Below are 9 elemental crystals with their transverse speed of sound and elastic constant C11. All values are calculated, with revPBE in GPAW 26.7.0.

| crystal | transverse speed of sound (km/s) | C11 (GPa) |
|---|---|---|
| Au (fcc) | 1.00 | 140.19 |
| Pt (fcc) | 1.65 | 287.28 |
| Nb (bcc) | 1.80 | 235.56 |
| Sn (diamond) | 1.97 | 53.12 |
| W (bcc) | 2.81 | 503.83 |
| Ge (diamond) | 2.83 | 98.20 |
| Ti (fcc) | 2.86 | 129.88 |
| Ir (fcc) | 3.15 | 569.42 |
| Si (diamond) | 5.25 | 149.89 |

There is no clear tendency linking the transverse speed of sound with the elastic constant C11 among these crystals. The elastic constant C11 ranges from 53.12 GPa for Sn to 569.42 GPa for Ir. A mean elastic constant C11 of 100.40 GPa is found for the 3 crystals that have the diamond structure, against 311.03 GPa for the remaining ones. A similar transverse speed of sound does not mean a similar elastic constant C11 here: W (2.81 km/s) and Ge (2.83 km/s) have an elastic constant C11 of 503.83 GPa and 98.20 GPa.